Results for crystals of space group Pbam that contain oxygen: lattice parameter b, lattice parameter a and band gap

The calculations used PBE as implemented in VASP. They were carried out for 8 crystals of space group Pbam that contain oxygen. The table gives the resulting lattice parameter b, lattice parameter a and band gap. Mean atomic masses come from the formulas alone. No calculation was needed for them.

| crystal | b (Å) | a (Å) | mean atomic mass (u) | band gap (eV) |
|---|---|---|---|---|
| HfPbO3 | 11.7762 | 5.90 | 86.7 | 2.7 |
| Sr2PbO4 | 10.2584 | 6.23 | 63.8 | 1.4 |
| Sr2HfO4 | 10.3458 | 6.08 | 59.7 | 3.5 |
| Sr2ZrO4 | 10.3541 | 6.09 | 47.2 | 3.5 |
| Ca2HfO4 | 9.9544 | 5.75 | 46.1 | 3.9 |
| Nb2O5 | 12.1082 | 5.73 | 38.0 | 2.5 |
| Ca2GeO4 | 9.4116 | 5.73 | 31.0 | 2.7 |
| V2O5 | 11.8693 | 5.28 | 26.0 | 1.3 |

The largest lattice parameter a in the table belongs to Sr2PbO4, with 6.23 Å. The smallest belongs to V2O5, with 5.28 Å. In most pairs of crystals, the one with the higher mean atomic mass also has the larger lattice parameter a. HfPbO3 and Sr2ZrO4 go against this tendency. HfPbO3 has the higher mean atomic mass, 86.7 u against 47.2 u. Yet its lattice parameter a is smaller, 5.90 Å against 6.09 Å.